**Log entry, crystals that contain sulfur: band gap and density**

This table holds the band gap and density for 10 crystals that contain sulfur. None of it is measured: the numbers were computed with PBE, using CP2K.

\begin{tabular}{lrrr}
\hline
crystal & structure & band gap (eV) & density (g/cm³) \\
\hline
CdS2 & Pa-3 & 1.129 & 4.462 \\
GaCuS2 & R3m & 0.157 & 4.543 \\
Ti2FeSe2S2 & C2/m & 0.000 & 5.356 \\
NaY2ScS4 & C2/m & 0.000 & 3.771 \\
ZrSbS2 & Pmm2 & 0.000 & 4.921 \\
Hf3TiS8 & Pmm2 & 0.771 & 4.570 \\
ZrHf3S8 & C2/m & 0.447 & 5.566 \\
Sb3S4 & P6\_3/m & 0.000 & 4.522 \\
Rb2PtS2 & Immm & 1.074 & 5.176 \\
Hf3As2S3 & P-62m & 0.000 & 7.942 \\
\hline
\end{tabular}

Do not look for a trend between the density and the band gap here, because the table does not show one.